We ran SevenNet-0 calculations in SevenNet on 18 crystals of three elements and collected their Young's modulus, formation energy, Debye temperature and elastic constant C13 in the table below.

```
crystal   structure  Young's modulus (GPa)  formation energy (eV/atom)  elastic Debye temperature (K)  C13 (GPa)
NaAlTe2        P3m1                     12                       -0.57                         113.69      10.91
GdPtBi     P4_2/mmc                     58                       -0.83                         150.81      72.02
YCdPd         P-62m                     35                       -0.71                         153.22      71.43
LiSbSe2        R-3m                     44                       -0.64                         212.02      25.87
CdSiAs2       I-42d                     48                       -0.14                         218.03      48.53
Cu2PF         P-4m2                     47                       -0.52                         248.17      98.69
CoWGe         P-62m                    130                       -0.09                         268.01     220.57
KBiO2          R-3m                     79                       -1.36                         277.07      31.74
FeNiPt2      P4/mmm                    180                       -0.16                         292.30     152.22
GaIn3H12       R-3m                     36                        0.22                         300.90       8.78
Al2CuAg         R3m                     84                       -0.05                         302.07      86.01
Ga2InP3       I-4m2                     75                       -0.34                         305.27      53.16
MnFe3Co2      P-3m1                    141                       -0.05                         382.83     -25.64
Al5As4P         I-4                     95                       -0.53                         385.32      57.65
MgZn4O5         R3m                    105                       -1.70                         406.24      83.01
ZrWN2         P-3m1                    255                       -0.82                         428.28     268.90
Mg3SO2        P-3m1                    135                       -2.08                         595.27      37.92
Ti3Al3C5   P6_3/mmc                    293                       -0.58                         810.81     106.17
```

No crystal in the table has a Young's modulus above that of Ti3Al3C5 (293 GPa) or below that of NaAlTe2 (12 GPa). Where the Young's modulus is higher, the Debye temperature is usually higher too. An exception to watch for is CoWGe. Its Young's modulus of 130 GPa is above the 75 GPa of Ga2InP3, and still its Debye temperature (268.01 K) is lower than that of Ga2InP3 (305.27 K).